# Results for crystals of the CsCl type: lattice parameters a

My calculations with PBE in VASP gave the lattice parameters a of the 6 crystals of the CsCl type shown in the table. The column with the mean atomic mass only depends on the formula, so it is not a calculated result.

| crystal | mean atomic mass (u) | a (Å) |
|---|---|---|
| MgO | 20.2 | 2.66 |
| CaO | 28.0 | 2.94 |
| NaCl | 29.2 | 3.51 |
| SrO | 51.8 | 3.14 |
| PbO | 111.6 | 3.21 |
| HfBr | 129.2 | 3.45 |

Crystals with a larger lattice parameter a mostly have a higher mean atomic mass as well, though this is a tendency and not a strict rule. An example that breaks the pattern is NaCl compared with PbO. Its lattice parameter a (3.51 Å) is larger than that of PbO (3.21 Å), and still its mean atomic mass (29.2 u) is lower than the 111.6 u of PbO. I also looked at the series MgO 2.66 Å, CaO 2.94 Å, SrO 3.14 Å. Here a single element is replaced by the next one down its group, and each replacement raises the lattice parameter a. The lattice parameter a ranges from 2.66 Å for MgO to 3.51 Å for NaCl.